Work function and density of states near the Fermi level of films with (100) faces that contain silicon: Calculated Values

This table covers 17 films with (100) faces that contain silicon. Their work function and density of states near the Fermi level come from PBE calculations run in CP2K 2026.2. The geometries used here were relaxed with PBEsol in an earlier step.

| crystal | crystal structure | film | work function (eV) | DOS within 0.2 eV of the Fermi level (states/eV per atom) |
|---|---|---|---|---|
| NbCoNiSi2(100) | I-4m2 | 7.1 Å | 4.66 | 0.91 |
| LuOs2Si2(100) | I4/mmm | 8.2 Å | 4.48 | 0.85 |
| CoWSi(100) | Pnma | 12.0 Å | 4.83 | 0.85 |
| YNi2Si2(100) | I4/mmm | 7.8 Å | 4.25 | 0.64 |
| CaMnSi(100) | P4/nmm | 5.8 Å | 3.19 | 0.63 |
| HfNiSi2(100) | Pmn2_1 | 5.7 Å | 4.35 | 0.59 |
| W3Si4Ge2(100) | Fmm2 | 9.2 Å | 4.41 | 0.57 |
| Si4GeC(100) | Imm2 | 5.4 Å | 4.83 | 0.52 |
| TiSiGe(100) | C2/c | 10.6 Å | 4.37 | 0.51 |
| Co2NiSi6(100) | Immm | 5.6 Å | 4.89 | 0.50 |
| Ni2SiGe(100) | Pmn2_1 | 8.4 Å | 4.80 | 0.45 |
| Zr2SiGe(100) | Pmn2_1 | 5.7 Å | 3.83 | 0.41 |
| Si2GeC(100) | Pmn2_1 | 4.9 Å | 5.12 | 0.39 |
| PdSi(100) | Pnma | 11.1 Å | 4.80 | 0.37 |
| CoNi2Si6(100) | I4/mmm | 7.6 Å | 4.96 | 0.26 |
| Si3GeC2(100) | I-4m2 | 8.1 Å | 4.64 | 0.18 |
| SiSn(100) | Pmma | 8.5 Å, H-capped | 3.90 | 0.04 |

At 0.91 states/eV per atom, the density of states near the Fermi level of NbCoNiSi2(100) is the highest in the set, and at 0.04 states/eV per atom, that of SiSn(100) is the lowest. Across the table, the density of states near the Fermi level says little about the work function. The density of states near the Fermi level barely differs between YNi2Si2(100) (0.64 states/eV per atom) and CaMnSi(100) (0.63 states/eV per atom), while the work function does: 4.25 eV against 3.19 eV.